### Crystals that contain germanium: Fermi velocity and density of states near the Fermi level

Calculated Fermi velocity and density of states near the Fermi level for 10 crystals that contain germanium are given in the table. The calculations used LDA (VWN) as implemented in FLEUR MaX-R8.1. Structural relaxation was carried out separately, with PBEsol, prior to these calculations. For clarity, the mean atomic mass is derived from the formula and is not a calculated result.

| crystal | structure | mean Fermi velocity (×10⁵ m/s) | mean atomic mass (u) | DOS within 0.2 eV of the Fermi level (states/eV per atom) |
|---|---|---|---|---|
| SiGe | I-4m2 | 13.129 | 50 | 0.365 |
| SiGe | NiAs type | 11.691 | 50 | 0.348 |
| ZnAg2Ge | F-43m | 8.429 | 88 | 0.388 |
| NiRuSiGe | P4mm | 4.947 | 65 | 0.346 |
| WGe2 | I4/mmm | 4.694 | 110 | 0.288 |
| NiRuGe2 | Heusler | 3.697 | 76 | 0.899 |
| Co2SiGe | P4/mmm | 2.734 | 55 | 0.955 |
| ZnCo2Ge | Heusler | 2.611 | 64 | 0.671 |
| Fe3Ge | Cu3Au type | 2.162 | 60 | 0.891 |
| Eu2AuGe | Heusler | 0.932 | 143 | 2.909 |

Crystals with a higher density of states near the Fermi level tend to have a lower Fermi velocity, although the trend is not strict. An exception is SiGe (I-4m2): its density of states near the Fermi level (0.365 states/eV per atom) is higher than that of WGe2 (0.288 states/eV per atom), yet its Fermi velocity (13.129 ×10⁵ m/s) is higher than that of WGe2 (4.694 ×10⁵ m/s). With densities of states near the Fermi level of 0.348 states/eV per atom and 0.346 states/eV per atom, SiGe (NiAs type) and NiRuSiGe hardly differ in this respect, whereas their Fermi velocities of 11.691 ×10⁵ m/s and 4.947 ×10⁵ m/s do.